Consider the 11 point defects in crystals that contain tantalum in the table below, whose maximum shift of a host atom and defect formation energy have been obtained from PET-MAD-S 1.6 calculations run in UPET.

```
crystal,crystal structure,defect,max. shift of a host atom (Å),defect formation energy (eV)
TaSeS,–,"Se vacancy, sheet, cell of 35 atoms",0.75,2.4
TaNbP2,Pc,"P interstitial, cell of 33 atoms",0.34,3.6
TaSi3C4,P3m1,"C-on-Si antisite (site 1 of 3), cell of 32 atoms",0.18,4.6
TaNbN2,Pm,"Ta vacancy (site 3 of 3), cell of 23 atoms",0.16,3.9
TaSi2,P6_222,"Si vacancy, cell of 26 atoms",0.14,1.7
Zr2TaC3,P-3m1,"Zr vacancy, cell of 23 atoms",0.10,7.8
Ta2W2MoN5,P3m1,"N vacancy (site 4 of 5), cell of 39 atoms",0.10,1.8
HfTaNb2C4,P4mm,"Nb vacancy (site 1 of 2), cell of 31 atoms",0.09,4.9
ScTaInC,P6_3mc,"Sc vacancy, +0.8% biaxial strain in the (0001) plane, cell of 31 atoms",0.09,4.1
TaVC2,P4/mmm,"C vacancy (next to 4 Ta and 2 V), cell of 31 atoms",0.09,0.7
Ta3WMo2,Amm2,"Ta-on-Mo antisite (14-fold site), cell of 36 atoms",0.04,-0.1
```

In this set of crystals, knowing the defect formation energy tells us little about the maximum shift of a host atom. The defects are neutral, and their energies refer to atoms exchanged with the pure elements.